### Survey of formation energy and maximum zone-centre phonon frequency without LO shift across crystals of space group P4/mmm

The table below gives the formation energy and maximum zone-centre phonon frequency without LO shift of 9 crystals of space group P4/mmm, calculated with LDA in VASP.

```
crystal    formation energy (eV/atom)  max. phonon at Γ, no LO shift (cm⁻¹)
AlPb2BiO6                     −1.7283                                 786.6
SrTaSeO2                      −2.3798                                 511.3
Al2PdRu                       −0.8722                                 399.9
Al2CoCu                       −0.4675                                 373.9
InAgO                         −0.3720                                 357.9
InAuO                         −0.1090                                 311.0
Zn3Pd2                        −0.4567                                 221.9
GeSnS2                        −0.4064                                 180.7
Ge2SeS                        −0.2732                                 133.7
```

In terms of formation energy, InAuO (−0.1090 eV/atom) and SrTaSeO2 (−2.3798 eV/atom) mark the two ends of the range. On balance, a higher formation energy goes with a lower maximum zone-centre phonon frequency without LO shift in this set. InAgO and Zn3Pd2 illustrate an exception: the formation energy of InAgO (−0.3720 eV/atom) is higher than that of Zn3Pd2 (−0.4567 eV/atom), but the maximum zone-centre phonon frequency without LO shift of InAgO (357.9 cm⁻¹) is higher than that of Zn3Pd2 (221.9 cm⁻¹). Splitting the table, the 4 entries that contain oxygen average −1.1473 eV/atom in formation energy, compared with −0.4952 eV/atom for the others.